Listed here are 8 films with (101) faces that contain gold together with their surface energy, density of states near the Fermi level and mean nearest-neighbour distance, as calculated in the unnamed plane-wave code at the PBEsol level.

| crystal | crystal structure | film | surface energy (J/m²) | DOS within 0.2 eV of the Fermi level (states/eV per atom) | mean nearest-neighbour distance (Å) |
|---|---|---|---|---|---|
| Tl2Au(101) | I4/mcm | 8.9 Å | 0.438 | 0.406 | 2.882 |
| RbIn2Au4(101) | I4/mcm | 15.1 Å | 0.657 | 0.336 | 2.826 |
| AgAu(101) | P4/mmm | 9.4 Å | 1.020 | 0.310 | 2.854 |
| TiAu4(101) | I4/m | 6.7 Å | 1.725 | 0.703 | 2.701 |
| Zr4AgAu(101) | P4/mmm | 12.5 Å | 1.904 | 0.856 | 2.942 |
| Sc3AuRu2(101) | P4/mmm | 12.3 Å | 2.173 | 0.535 | 2.660 |
| Nb8Au(101) | I4/mmm | 9.5 Å | 2.617 | 1.124 | 2.696 |
| V8Au(101) | I4/mmm | 11.6 Å | 2.759 | 1.240 | 2.444 |

The surface energy ranges from 0.438 J/m² for Tl2Au(101) to 2.759 J/m² for V8Au(101). There is a broad tendency for the surface energy and the density of states near the Fermi level to rise together, with some exceptions. Compare AgAu(101) and Tl2Au(101): the surface energy is higher for AgAu(101) (1.020 J/m² as opposed to 0.438 J/m²), yet the density of states near the Fermi level of AgAu(101) is lower, at 0.310 states/eV per atom against 0.406 states/eV per atom.